We calculated the density and volume per atom of 9 crystals of four elements with PBE, using CP2K, and list them in the following table. The mean atomic mass was obtained from the formula of each crystal, not calculated.

| crystal | density (g/cm³) | mean atomic mass (u) | volume per atom (Å³) |
|---|---|---|---|
| Li2TaPO6 (P4/m) | 5.5 | 32 | 9.63 |
| HfTi2CN2 (P3m1) | 8.2 | 52 | 10.56 |
| Zr2HfNbO8 (P-4m2) | 7.1 | 48 | 11.31 |
| La2VMoN4 (P-6m2) | 7.9 | 60 | 12.69 |
| Ba2NiWO6 (Fm-3m) | 7.5 | 61 | 13.59 |
| TiNbSi3Ge (C222) | 5.5 | 50 | 15.01 |
| Ti2TaVMo2 (Imm2) | 8.7 | 87 | 16.57 |
| Hf2Si3Ge4C (R3m) | 6.8 | 74 | 18.14 |
| SiGeSnSe6 (P2) | 3.4 | 77 | 37.45 |

Crystals with a higher mean atomic mass tend to have a larger volume per atom as well. Compared with TiNbSi3Ge, La2VMoN4 has a higher mean atomic mass (60 u versus 50 u) and yet a smaller volume per atom (12.69 Å³ versus 15.01 Å³). SiGeSnSe6 has the largest volume per atom (37.45 Å³) and Li2TaPO6 the smallest volume per atom (9.63 Å³). The 3 crystals that contain germanium have a mean volume per atom of 23.53 Å³, the others one of 12.39 Å³.